Using MACE-MPA-0 in MACE, we obtained the maximum shift of a host atom and defect formation energy of 12 point defects in crystals that contain iron. The table shows them.

| crystal | crystal structure | defect | max. shift of a host atom (Å) | defect formation energy (eV) |
|---|---|---|---|---|
| FeCo | R-3m | Co vacancy, cell of 31 atoms | 0.07 | 2.0 |
| FeAsS | P2_1/c | As vacancy, cell of 35 atoms | 0.12 | 2.2 |
| KFe2As2 | I4/mmm | K vacancy, cell of 24 atoms | 0.13 | 1.5 |
| TaFeSb | I-4m2 | Ta vacancy, −0.5% biaxial strain in the (001) plane, cell of 23 atoms | 0.12 | 1.7 |
| FeP | Pnma | C interstitial, cell of 33 atoms | 0.23 | 3.0 |
| FeNiB2 | Amm2 | B vacancy (site 2 of 2), cell of 23 atoms | 0.07 | 0.4 |
| MnAlFe2 | Heusler | Fe-on-Mn antisite, cell of 32 atoms | 0.01 | 0.2 |
| V2MnFe | P4/mmm | Mn vacancy, cell of 31 atoms | 0.07 | 2.5 |
| Fe | bcc | N interstitial, cell of 33 atoms | 0.31 | 0.1 |
| Mn2Fe2Co | I4mm | Co vacancy, cell of 24 atoms | 0.13 | 1.5 |
| Al4FeHgS8 | F-43m | S vacancy (next to 3 Al and 1 Fe), cell of 27 atoms | 0.96 | 2.8 |
| YHfFe4 | F-43m | Hf vacancy, cell of 23 atoms | 0.41 | 1.9 |

For maximum shift of a host atom, the S vacancy in Al4FeHgS8 stands at the top with 0.96 Å. The Fe-on-Mn antisite in MnAlFe2 stands at the bottom with 0.01 Å. Maximum shift of a host atom and defect formation energy vary without a clear pattern across the table.

Only neutral defects are considered. The pure elements serve as the reservoirs for exchanged atoms.